# Computed formation energy and electronic permittivity for crystals of space group P3m1 that contain oxygen

The table below collects the formation energy and electronic permittivity for 6 crystals of space group P3m1 that contain oxygen, computed with PBE+D3(BJ) in VASP.

```json
[
  {"crystal": "ScAlO3", "formation energy (eV/atom)": -3.19, "electronic relative permittivity": 3.92},
  {"crystal": "MoSnTeO8", "formation energy (eV/atom)": -1.37, "electronic relative permittivity": 3.72},
  {"crystal": "ZrMoTeO8", "formation energy (eV/atom)": -1.92, "electronic relative permittivity": 3.80},
  {"crystal": "YAlO3", "formation energy (eV/atom)": -3.09, "electronic relative permittivity": 4.00},
  {"crystal": "YScO3", "formation energy (eV/atom)": -3.57, "electronic relative permittivity": 4.77},
  {"crystal": "ScGaO3", "formation energy (eV/atom)": -2.65, "electronic relative permittivity": 4.48}
]
```

Most of the time, the crystal with the higher formation energy is the one with the lower electronic permittivity. Take ScGaO3 and ScAlO3, though. The formation energy of ScGaO3 is higher, −2.65 eV/atom to −3.19 eV/atom, but its electronic permittivity, at 4.48, is higher than the 3.92 of ScAlO3.